### Crystals that contain gold and their calculated elastic constant C33, maximum zone-centre phonon frequency without LO shift, elastic constant C44 and shear modulus

For 15 crystals that contain gold, the elastic constant C33, maximum zone-centre phonon frequency without LO shift, elastic constant C44 and shear modulus given in the table were obtained from MACE-MPA-0 calculations performed with MACE 0.3.16.

```
crystal,C33 (GPa),"max. phonon at Γ, no LO shift (cm⁻¹)",C44 (GPa),shear modulus (GPa)
LaTi2AuO6 (P4/mmm),287,685,35.81,58
AgAu (P4/mmm),124,138,37.46,26
LiAu8 (I4/mmm),136,281,31.00,22
Mg2ZnAu3 (R-3m),139,251,20.70,27
Ag3Au3Sn2 (P-6m2),96,126,14.68,12
Au4TeSe5 (I4/m),135,148,16.12,24
Co2Cu3AuSn6 (P312),148,219,35.62,32
CoAuPb4 (I422),88,115,10.01,14
FeNi4Au2 (R-3m),251,262,56.24,56
AuPd2Sn (P4/mmm),152,171,32.64,31
In2Ni3Au (I4mm),150,204,9.75,19
Al2Ga2CoAu (R-3m),124,287,35.30,33
Li4InAu2Sn (R3m),114,331,20.44,24
Th2Au3Pt (P-6m2),109,139,12.13,10
NiAuPb4 (I422),79,111,11.98,14
```

The shear modulus is highest for LaTi2AuO6 (58 GPa) and lowest for Th2Au3Pt (10 GPa). In general, a higher shear modulus goes along with a higher elastic constant C44 in this set. For In2Ni3Au and Ag3Au3Sn2 the tendency does not hold. With 19 GPa, the shear modulus of In2Ni3Au is higher than the 12 GPa of Ag3Au3Sn2, yet its elastic constant C44, 9.75 GPa, is lower than 14.68 GPa.